Crystals of three elements: density, mean nearest-neighbour distance and elastic constant C12

In the table, 9 crystals of three elements are given with their density, mean nearest-neighbour distance and elastic constant C12, which were obtained from MACE-MPA-0 calculations in MACE 0.3.16. The mean atomic mass column is obtained from the formula alone, not from the calculations.

| crystal | structure | density (g/cm³) | mean atomic mass (u) | mean nearest-neighbour distance (Å) | C12 (GPa) |
|---|---|---|---|---|---|
| Ba3Te2Se | P-6m2 | 4.9 | 124.4 | 3.462 | 19 |
| CdPb6Se7 | R-3m | 7.8 | 136.3 | 3.064 | 35 |
| FeCo2Pt | P4/mmm | 12.1 | 92.2 | 2.603 | 161 |
| Al4CuIr | P4/mmm | 6.0 | 60.6 | 2.538 | 43 |
| NiPt3Si4 | I4mm | 11.4 | 94.5 | 2.399 | 127 |
| Zn8Se3S5 | P3m1 | 4.4 | 57.5 | 2.386 | 49 |
| Ni6Pb2B | P-62m | 10.5 | 86.4 | 2.287 | 114 |
| SrTi3O6 | P4/mmm | 4.6 | 32.7 | 2.102 | 148 |
| Al2CoB6 | R-3m | 4.0 | 19.8 | 1.893 | 209 |

- For Al2CoB6, an elastic constant C12 of 209 GPa is calculated, which is the highest in the table. The lowest elastic constant C12 is that of Ba3Te2Se, 19 GPa.
- A tendency can be seen for the mean nearest-neighbour distance to be smaller in crystals whose elastic constant C12 is higher.
- This does not hold for every pair. FeCo2Pt has a higher elastic constant C12 than Zn8Se3S5 (161 GPa against 49 GPa), but a larger mean nearest-neighbour distance (2.603 Å against 2.386 Å).
- Among the listed crystals, 3 contain selenium. Their mean elastic constant C12 is 34 GPa, against 134 GPa for the others.